**Crystals that contain indium and their maximum atomic spin moments**

Calculated values of maximum atomic spin moments are reported here for 8 crystals that contain indium. They were obtained with GPAW at the PBEsol level. The atomic positions and cell parameters used were those obtained from a previous PBE relaxation. Unlike the other columns, the mean atomic mass is obtained from the formula alone and not from the calculations.

```
crystal             mean atomic mass (u)  max. spin moment of an atom (μB)
CrInO3 (R3c)                          43                              2.70
In2Co2AgAu (P-6m2)                   109                              1.49
MnIn2FeO6 (P-6m2)                     44                              3.85
LiCr2InF8 (I422)                      31                              3.43
InCo2Cu (P3m1)                        74                              1.79
CeIn2As2 (P-3m1)                     104                              0.90
MnIn4 (Im-3m)                        103                              2.22
MnIn4Cu (I422)                        96                              2.58
```

As a rule, though not in every case, the maximum atomic spin moment is smaller for crystals whose mean atomic mass is higher. In2Co2AgAu and CeIn2As2 provide a counterexample. The mean atomic mass of In2Co2AgAu is higher (109 u against 104 u), but the maximum atomic spin moment of In2Co2AgAu is larger (1.49 μB against 0.90 μB). With a mean atomic mass of 104 u for CeIn2As2 and 103 u for MnIn4, the two crystals are almost equal in this respect, but the maximum atomic spin moment is 0.90 μB for CeIn2As2 and 2.22 μB for MnIn4.